Crystals that contain titanium: Fermi velocity and density of states near the Fermi level

The table lists the Fermi velocity and density of states near the Fermi level of 9 crystals that contain titanium, calculated with WC in Elk. A separate method, PBEsol, was used to relax the structures first. The formula alone fixes the mean atomic mass, so it is not a result of the calculations.

```
crystal	structure	mean atomic mass (u)	mean Fermi velocity (×10⁵ m/s)	DOS within 0.2 eV of the Fermi level (states/eV per atom)
TiTa	Cmmm	114.4	3.7	1.7
TiTa	R-3m	114.4	4.2	1.5
TiRh3	Cu3Au type	89.1	4.2	0.9
TiGa	P4/mmm	58.8	4.3	0.7
TiTaSi2	R-3m	71.2	4.0	0.6
TiMoN2	P4/mmm	43.0	5.5	0.6
TiTaSi2	P-6m2	71.2	6.6	0.4
TiTaC2	R-3m	63.2	6.8	0.3
ZrTiC2	P4/mmm	40.8	4.8	0.2
```

At 6.8 ×10⁵ m/s, the Fermi velocity of TiTaC2 is the highest. At 3.7 ×10⁵ m/s, that of TiTa (Cmmm) is the lowest. Crystals with a higher density of states near the Fermi level mostly have a lower Fermi velocity. TiTaSi2 (P-6m2) breaks this tendency: its density of states near the Fermi level is higher than that of ZrTiC2 (0.4 states/eV per atom against 0.2 states/eV per atom), yet its Fermi velocity is higher (6.6 ×10⁵ m/s against 4.8 ×10⁵ m/s).